The table below lists the elastic constant C33 and mean nearest-neighbour distance of 17 crystals of space group P-3m1, all calculated with SevenNet-0 in SevenNet. These results do not show whether each crystal can be made in practice, and some of them exist only on paper.

\begin{tabular}{lrr}
\hline
crystal & C33 (GPa) & mean nearest-neighbour distance (Å) \\
\hline
Sc2GaInO6 & 257.8 & 2.086 \\
TiNb2O6 & 274.6 & 2.127 \\
Ti3SnPb2O9 & 283.2 & 2.141 \\
Nb2CrWN4 & 494.2 & 2.183 \\
Cs2LiFeF6 & 61.2 & 2.226 \\
Ba2CaHf3O9 & 276.8 & 2.252 \\
Sc2InN3 & 299.9 & 2.264 \\
Hf2SeN2 & 234.2 & 2.287 \\
Na5LiF6 & 88.2 & 2.288 \\
Ca2PbF6 & 109.5 & 2.390 \\
Ce2GdO3 & 224.9 & 2.467 \\
Fe8Ni3Cu & 153.6 & 2.516 \\
Sr2ZrVS6 & 84.5 & 2.561 \\
Ce2ZrS6 & 89.9 & 2.733 \\
Ag3Br2F & 47.5 & 2.734 \\
AgAuPd2Sn2 & 140.4 & 2.788 \\
LaAl2Pb2 & 68.5 & 3.022 \\
\hline
\end{tabular}

There is a general tendency for the mean nearest-neighbour distance to be smaller where the elastic constant C33 is higher, with some exceptions. One pair that goes against the trend is Fe8Ni3Cu and Cs2LiFeF6. The elastic constant C33 is 153.6 GPa for Fe8Ni3Cu and 61.2 GPa for Cs2LiFeF6, while the mean nearest-neighbour distance is 2.516 Å and 2.226 Å, so the mean nearest-neighbour distance of Fe8Ni3Cu is larger despite its higher elastic constant C33. LaAl2Pb2 has the largest mean nearest-neighbour distance in the table at 3.022 Å, while Sc2GaInO6 has the smallest at 2.086 Å.